For 14 crystals of three elements, this entry gives elastic constant C13 and formation energy as obtained from MACE-MPA-0 calculations in MACE.

| crystal | structure | C13 (GPa) | formation energy (eV/atom) |
|---|---|---|---|
| CaSnO2 | R3m | 39 | −2.0445 |
| YScN2 | I4_1/amd | 98 | −1.7917 |
| Hf5CN4 | R-3m | 182 | −1.6792 |
| Zr3HfS8 | R-3m | 8 | −1.3399 |
| Zr3Ge3N8 | R3 | 79 | −0.5898 |
| ZnPbS2 | R-3m | 52 | −0.4571 |
| CuPtSn2 | P-3m1 | 56 | −0.3329 |
| In2Pt8Te | P4/mmm | 145 | −0.2964 |
| Pt2SiGe | P4/mmm | 115 | −0.2504 |
| Fe6Pd5Pt | P4/mmm | 138 | −0.0823 |
| Mn6CoMo | P-6m2 | 71 | 0.0526 |
| LiCdH2 | P4/mmm | 9 | 0.0656 |
| NiCu2Ru | I4/mmm | 158 | 0.2648 |
| CoAgRu2 | P6/mmm | 78 | 1.1459 |

- The formation energy ranges from −2.0445 eV/atom for CaSnO2 to 1.1459 eV/atom for CoAgRu2.
- The elastic constant C13 gives little guide to the formation energy here.
- Zr3Ge3N8 and CoAgRu2 have nearly the same elastic constant C13, 79 GPa and 78 GPa, but clearly different formation energies, −0.5898 eV/atom and 1.1459 eV/atom.
- A mean formation energy of −1.3536 eV/atom holds for the 3 crystals that contain nitrogen. For the remaining crystals it is −0.2977 eV/atom.